Longitudinal speed of sound and transverse speed of sound for a set of crystals that contain copper

In the following table, 11 crystals that contain copper are compared by their longitudinal speed of sound and transverse speed of sound, each value calculated with SevenNet-l3i5 in SevenNet 0.13.0.

```
crystal,longitudinal speed of sound (km/s),transverse speed of sound (km/s)
ScAlCu2O4 (P-3m1),6.8,3.284
ZnCu3O4 (Pm-3m),5.8,2.647
GaInCu2O5 (P6_3/mmc),5.5,2.205
NaCuO2 (C2/m),5.0,2.620
Al2Ni2Cu3Ag (Pmm2),4.9,2.204
NaCuF2 (P4/mmm),4.4,1.815
NiCu2Ir (P4mm),4.2,2.128
Y4InCu3 (Im-3m),4.1,2.033
Cu2AgGe (Pm),3.8,1.433
GaCuHg2S4 (Aem2),3.8,1.785
CuAuSnBi (P3m1),3.0,1.224
```

Of all the entries, ScAlCu2O4 reaches the highest transverse speed of sound and CuAuSnBi the lowest transverse speed of sound, at 3.284 km/s and 1.224 km/s respectively. A tendency can be seen for the transverse speed of sound to be higher in crystals whose longitudinal speed of sound is higher. Against this trend, GaInCu2O5 has a higher longitudinal speed of sound than NaCuO2 (5.5 km/s and 5.0 km/s), but a transverse speed of sound that is lower, 2.205 km/s as opposed to 2.620 km/s. The 4 crystals that contain oxygen have a mean transverse speed of sound of 2.689 km/s, the others one of 1.803 km/s. Whether all of these crystals can actually be made is not shown by calculations of this kind, and some of them exist only on paper.